## Crystals of two elements: density of states near the Fermi level and maximum atomic spin moment from calculation

Listed here are 7 crystals of two elements together with their density of states near the Fermi level and maximum atomic spin moment, which were obtained from PBE calculations in SIESTA 5.4.2. For every crystal, the structure entering these calculations had first been relaxed with LDA.

```
crystal   structure  DOS within 0.2 eV of the Fermi level (states/eV per atom)  max. spin moment of an atom (μB)
FeNi3    Cu3Au type                                                       0.69                              2.77
MnIr         P4/mmm                                                       0.91                              1.25
Cr3Fe2         C2/m                                                       0.94                              1.77
Co4Cu          Immm                                                       0.95                              1.59
FePt      CsCl type                                                       1.31                              2.98
CoIr           R-3m                                                       1.31                              1.33
FeNi      CsCl type                                                       1.49                              2.69
```

Across the table, the density of states near the Fermi level ranges from 0.69 states/eV per atom for FeNi3 to 1.49 states/eV per atom for FeNi. Comparing the maximum atomic spin moment with the density of states near the Fermi level across the table reveals no systematic trend.